For each of 9 crystals that contain germanium, the following table gives the mean nearest-neighbour distance and density as calculated with rVV10 in the unnamed code.

| crystal | structure | mean nearest-neighbour distance (Å) | density (g/cm³) |
|---|---|---|---|
| Ge2TeS | Pmc2_1 | 2.553 | 4.78 |
| GeSn | Pmma | 2.653 | 5.17 |
| GeCl2 | CdI2 type | 2.721 | 3.07 |
| GeSnTe3 | P2_1/c | 2.737 | 5.50 |
| CdGeS2 | P4/mmm | 2.757 | 4.93 |
| GeSb2Te2Se2 | Cm | 2.877 | 5.77 |
| GeSnSb4Te4Se4 | Cm | 2.907 | 5.82 |
| GeSn2Sb6Te9S3 | Cm | 2.965 | 5.71 |
| Ga3Ge2 | R-3m | 3.040 | 5.81 |

There is a general tendency for the mean nearest-neighbour distance to be larger where the density is higher. This does not hold for Ge2TeS compared with GeCl2. With a higher density, 4.78 g/cm³ versus 3.07 g/cm³, Ge2TeS nonetheless has a smaller mean nearest-neighbour distance, 2.553 Å versus 2.721 Å. Of all entries, Ge2TeS has the smallest mean nearest-neighbour distance at 2.553 Å, whereas Ga3Ge2 reaches 3.040 Å, the largest mean nearest-neighbour distance listed.